Table of density, longitudinal speed of sound and Poisson's ratio for crystals of space group P4mm

Calculated values of density, longitudinal speed of sound and Poisson's ratio are given below for 12 crystals of space group P4mm. All were obtained with PET-OMat-S in UPET 0.3.1.

\begin{tabular}{lrrr}
\hline
crystal & density (g/cm³) & longitudinal speed of sound (km/s) & Poisson's ratio \\
\hline
Ti5Al10Mo & 3.96 & 7.17 & 0.2449 \\
FeCoNi2Si8 & 4.86 & 6.60 & 0.3447 \\
Ti4CoNiCu2 & 6.52 & 5.77 & 0.3058 \\
Al3NiCuRh & 6.54 & 6.11 & 0.2979 \\
Al3FeNi3Ag & 7.00 & 5.76 & 0.3166 \\
CoPdSi2 & 7.15 & 6.02 & 0.3322 \\
CoRuSi2 & 7.23 & 6.42 & 0.3319 \\
Mn2FeNi & 8.36 & 5.01 & 0.2145 \\
MnFe3Ni2Pd2 & 8.98 & 4.81 & 0.2321 \\
MnFe2Ni8Pt & 9.97 & 5.03 & 0.2004 \\
TaAlNiRu & 10.73 & 5.03 & 0.3603 \\
FeCo3Ni3Pt & 10.83 & 5.26 & 0.3031 \\
\hline
\end{tabular}

Crystals with a higher longitudinal speed of sound tend to have a lower density, though not without exceptions. The tendency does not hold for CoRuSi2 compared with Ti4CoNiCu2. With longitudinal speed of sound values of 6.42 km/s and 5.77 km/s, their densities are 7.23 g/cm³ and 6.52 g/cm³, so the density of CoRuSi2 is higher. At the ends of the range of the density stand FeCo3Ni3Pt (10.83 g/cm³) and Ti5Al10Mo (3.96 g/cm³).